Computed transverse speed of sound, elastic constant C44, lattice thermal conductivity at 300 K and shear modulus in crystals of two elements

This table gives calculated values of the transverse speed of sound, elastic constant C44, lattice thermal conductivity at 300 K and shear modulus for 8 crystals of two elements. The calculations used PET-OMat-S+D3(BJ) as implemented in UPET 0.3.1.

| crystal | transverse speed of sound (km/s) | C44 (GPa) | lattice thermal conductivity at 300 K (W/(m K)) | shear modulus (GPa) |
|---|---|---|---|---|
| HgS (zinc blende) | 1.5 | 25.8 | 1 | 17 |
| BaS (rock salt) | 2.4 | 17.2 | 7 | 25 |
| GaAs (zinc blende) | 2.7 | 50.5 | 35 | 39 |
| ZnO (wurtzite) | 2.8 | 40.7 | 47 | 43 |
| AlAs (zinc blende) | 3.3 | 51.9 | 76 | 40 |
| AlP (zinc blende) | 4.5 | 62.4 | 96 | 48 |
| AlN (zinc blende) | 6.2 | 181.9 | 321 | 127 |
| BN (zinc blende) | 10.2 | 428.3 | 800 | 365 |

Crystals with a higher lattice thermal conductivity at 300 K tend to have a higher elastic constant C44 as well. One counterexample is BaS, whose lattice thermal conductivity at 300 K of 7 W/(m K) is higher than that of HgS (1 W/(m K)), although its elastic constant C44, 17.2 GPa, is lower than the 25.8 GPa of HgS. A steady fall in elastic constant C44 is seen in AlN 181.9 GPa, AlP 62.4 GPa, AlAs 51.9 GPa, where one element moves down its group and the rest stays unchanged.